The table below lists the band gap and effective electron mass of 10 crystals that contain aluminium. All values were calculated with LDA in GPAW 26.7.0. Before these calculations, the crystal structures had been relaxed with r2SCAN.

```
crystal                    band gap (eV)  electron mass (mₑ)
LuAl3O6 (R3)                       5.021               0.401
LaAlO3 (cubic perovskite)          3.428               0.540
Al4CO4 (Cmc2_1)                    3.857               0.399
MgAlInTe2S2 (C2)                   1.286               0.215
Al3BAs2P2 (Pm)                     0.579               0.357
AlBN2 (P-4m2)                      2.562               0.417
Al6AsP5 (C222)                     1.342               0.312
YAlO3 (R-3c)                       4.959               1.012
Al3SbAs2 (I-4m2)                   1.046               0.110
Al6SbAs3P2 (Cm)                    1.034               0.209
```

The smallest effective electron mass in this set, 0.110 mₑ, belongs to Al3SbAs2, and the largest effective electron mass, 1.012 mₑ, belongs to YAlO3. In general, the effective electron mass tends to be larger where the band gap is larger. This is a tendency, not a strict rule.

Not all crystals follow the trend, as LuAl3O6 and LaAlO3 show. The band gap is larger for LuAl3O6 (5.021 eV versus 3.428 eV), but the effective electron mass of LuAl3O6, 0.401 mₑ, is smaller than that of LaAlO3, 0.540 mₑ. Clearly different values of effective electron mass are obtained for LuAl3O6 (0.401 mₑ) and YAlO3 (1.012 mₑ), even though their band gap is nearly the same (5.021 eV and 4.959 eV).

With LDA, band gaps usually come out smaller than those found by measurement.